The table below lists the elastic constant C33, minimum direct gap, elastic constant C12 and Young's modulus of 10 crystals that contain oxygen. All values were calculated with PBEsol in the unnamed code.

```
crystal      structure  C33 (GPa)  minimum direct gap (eV)  C12 (GPa)  Young's modulus (GPa)
Ba2NbAlO6       P4/mmm        247                    0.795        106                 271.95
Mg3ZnO4           R-3m        333                    3.295         92                 253.88
MgSb2O6       P4_2/mnm        379                    1.272        145                 243.65
Ti2SiGeO8        I-4m2        408                    2.831        122                 239.08
HfCdO3             R3c        220                    2.462        158                 196.78
ThSO            P4/nmm        201                    0.907         95                 181.62
Mg3CdSiSnO8        R3m        243                    1.869        115                 165.65
LuGaIn2O6        P-6m2        243                    1.492        163                 151.14
KLaHfO4         P4/nmm        129                    3.507         33                 114.24
KLiO            I4/mmm         56                    1.597         26                  26.92
```

In these data the elastic constant C12 does not follow the minimum direct gap in any evident way.

The calculations describe each crystal as given, but they do not tell whether all of them can be made. Some of them exist only on paper.